Calculated work function, mean nearest-neighbour distance and surface energy of films with (11-20) faces that contain boron

For 8 films with (11-20) faces that contain boron, the table gives the work function, mean nearest-neighbour distance and surface energy as we calculate them with r2SCAN, using VASP.

\begin{tabular}{lrrrrr}
\hline
crystal & crystal structure & film & work function (eV) & mean nearest-neighbour distance (Å) & surface energy (J/m²) \\
\hline
ScBC(11-20) & P6\_3/mmc & 8.7 Å & 3.405 & 1.91 & 2.2 \\
AlB2(11-20) & P6/mmm & 9.0 Å & 4.865 & 1.91 & 2.2 \\
YB2(11-20) & P6/mmm & 6.5 Å & 2.661 & 1.92 & 2.0 \\
TaB2(11-20) & P6/mmm & 9.3 Å & 4.747 & 1.98 & 2.3 \\
HfB2(11-20) & P6/mmm & 6.3 Å & 4.289 & 2.00 & 3.7 \\
LuB2(11-20) & P6/mmm & 11.3 Å & 3.425 & 2.04 & 2.6 \\
ZrBeB(11-20) & P-6m2 & 5.1 Å & 3.906 & 2.07 & 3.0 \\
AlBSb2(11-20) & R3m & 6.0 Å & 4.112 & 2.26 & 0.5 \\
\hline
\end{tabular}

YB2(11-20) gives the smallest work function we find in this table, 2.661 eV, while AlB2(11-20) gives the largest work function, 4.865 eV. No clear tendency connects work function and surface energy in the table.